Here are mean nearest-neighbour distance and surface energy for 15 films that contain cadmium. Every value was calculated with MACE-MPA-0, using MACE.

| crystal | crystal structure | film | mean nearest-neighbour distance (Å) | surface energy (J/m²) |
|---|---|---|---|---|
| MgCdAg2(110) | Heusler | 9.3 Å | 2.91 | 0.72 |
| Ba3Cd2As4(010) | C2/m | 9.3 Å | 2.82 | 0.60 |
| Cd4Te3Se(010) | Cm | 11.5 Å | 2.75 | 0.15 |
| MgZnCd2Te4(010) | Cm | 6.9 Å | 2.73 | 0.21 |
| Cd2HgTe2Se(100) | I-4m2 | 4.6 Å | 2.72 | 0.13 |
| Cd3TeS2(11-20) | P-3m1 | 8.0 Å | 2.63 | 0.29 |
| CdBiS2Br(110) | C2/m | 7.8 Å | 2.60 | 0.22 |
| Cd2AsCl(11-20) | P3m1 | 9.0 Å | 2.58 | 0.05 |
| Cd5Se2S3(11-20) | R3m | 4.3 Å | 2.52 | 0.22 |
| ZnCd2Se2S(100) | I-4m2 | 6.3 Å | 2.51 | 0.33 |
| CdCoNiGe(110) | P4mm | 6.0 Å | 2.48 | 0.97 |
| Be2Cd2TeS3(11-20) | P3m1 | 5.9 Å | 2.29 | 0.05 |
| CdSnO3(11-20) | R3c | 5.5 Å | 2.08 | 0.90 |
| HfAl2CdO6(11-20) | P-3m1 | 6.8 Å | 1.88 | 0.66 |
| CdSO4(100) | Pmn2_1 | 6.6 Å | 1.61 | 0.36 |

In this table, mean nearest-neighbour distance and surface energy don't appear to be related in any clear way. The mean nearest-neighbour distance of Cd5Se2S3(11-20) (2.52 Å) is close to that of CdCoNiGe(110) (2.48 Å). Their surface energy, however, is 0.22 J/m² and 0.97 J/m² respectively.